**Ionisation energy, electron affinity and band gap of single layers that contain oxygen from calculation**

The following table summarizes the ionisation energy, electron affinity and band gap calculated for 13 single layers that contain oxygen, where every calculation used r2SCAN in VASP. All calculations were carried out on structures that had been relaxed beforehand using PBE.

| crystal | ionisation energy (eV) | electron affinity (eV) | band gap (eV) |
|---|---|---|---|
| IO3 | 8.51 | 6.15 | 2.4 |
| CrHg2O4 | 7.87 | 5.82 | 2.0 |
| Hg2MoO4 | 7.26 | 4.62 | 2.6 |
| Hg2WO4 | 6.58 | 3.66 | 2.9 |
| LaBiS2O | 5.42 | 4.26 | 1.2 |
| CaCdH4O4 | 4.88 | 1.39 | 3.5 |
| GePbO2 | 4.80 | 2.08 | 2.7 |
| PbO | 4.74 | 1.79 | 2.9 |
| CaZnH4O4 | 4.65 | 1.10 | 3.5 |
| CaHgH4O4 | 4.63 | 2.33 | 2.3 |
| ZnO | 4.42 | 3.29 | 1.1 |
| SrGeO2 | 3.45 | 0.65 | 2.8 |
| BaGeO2 | 3.10 | 0.58 | 2.5 |

A larger electron affinity is mostly found in crystals whose ionisation energy is also higher. For CaCdH4O4 and ZnO the tendency does not hold. With 4.88 eV, the ionisation energy of CaCdH4O4 is higher than the 4.42 eV of ZnO, yet its electron affinity, 1.39 eV, is smaller than 3.29 eV.